Computed maximum atomic spin moment and defect formation energy in point defects in crystals that contain indium

We calculated the maximum atomic spin moment and defect formation energy of 6 point defects in crystals that contain indium with PBEsol in VASP and give the results in the table.

| crystal | crystal structure | defect | max. spin moment of an atom (μB) | defect formation energy (eV) |
|---|---|---|---|---|
| BaInBO3F2 | P-62c | B vacancy, cell of 47 atoms | 0.60 | 10.62 |
| Ga2InN3 | I-4m2 | Ga vacancy, cell of 29 atoms | 0.45 | 7.45 |
| Sc2Al2InN5 | R-3m | In vacancy, cell of 39 atoms | 0.10 | 4.19 |
| Sc3GaInN5 | Cm | N interstitial, cell of 31 atoms | 0.26 | 2.54 |
| Al4GaInN6 | Cm | H interstitial, cell of 37 atoms | 0.16 | 2.17 |
| Ga3In4As7 | C2 | Ga-on-As antisite (next to 1 Ga and 3 In), cell of 28 atoms | 0.00 | 1.84 |

The maximum atomic spin moment is largest for the B vacancy in BaInBO3F2 (0.60 μB) and smallest for the Ga-on-As antisite in Ga3In4As7 (0.00 μB). The defect formation energy and the maximum atomic spin moment tend to go together. A higher defect formation energy usually comes with a larger maximum atomic spin moment. One case against the tendency: the In vacancy in Sc2Al2InN5 has a defect formation energy of 4.19 eV and the N interstitial in Sc3GaInN5 one of 2.54 eV, but the maximum atomic spin moment of the In vacancy in Sc2Al2InN5 (0.10 μB) is smaller than that of the N interstitial in Sc3GaInN5 (0.26 μB). Each defect is neutral, and its energy assumes that atoms are exchanged with the pure elements.